Results for crystals with the rock-salt structure: effective electron mass, lattice parameter a and effective hole mass

Listed here are the effective electron mass, lattice parameter a and effective hole mass of 6 crystals with the rock-salt structure, as obtained from PBE+D3(BJ) calculations run in CP2K 2026.2. One column, the mean atomic mass, comes from the formula rather than from the calculations.

| crystal | electron mass (mₑ) | a (Å) | hole mass (mₑ) | mean atomic mass (u) |
|---|---|---|---|---|
| SrS | 0.39 | 6.017 | 0.51 | 59.8 |
| SrSe | 0.36 | 6.228 | 0.40 | 83.3 |
| MgO | 0.35 | 4.249 | 0.86 | 20.2 |
| NaBr | 0.31 | 5.931 | 0.97 | 51.4 |
| BaTe | 0.29 | 6.987 | 0.28 | 132.5 |
| AgCl | 0.27 | 5.528 | 0.69 | 71.7 |

In most cases, the crystals with a larger lattice parameter a are those with a smaller effective hole mass. Compare NaBr with MgO. The lattice parameter a of NaBr is larger (5.931 Å against 4.249 Å), while its effective hole mass is larger (0.97 mₑ against 0.86 mₑ), contrary to the tendency. The lattice parameter a ranges from 4.249 Å for MgO to 6.987 Å for BaTe.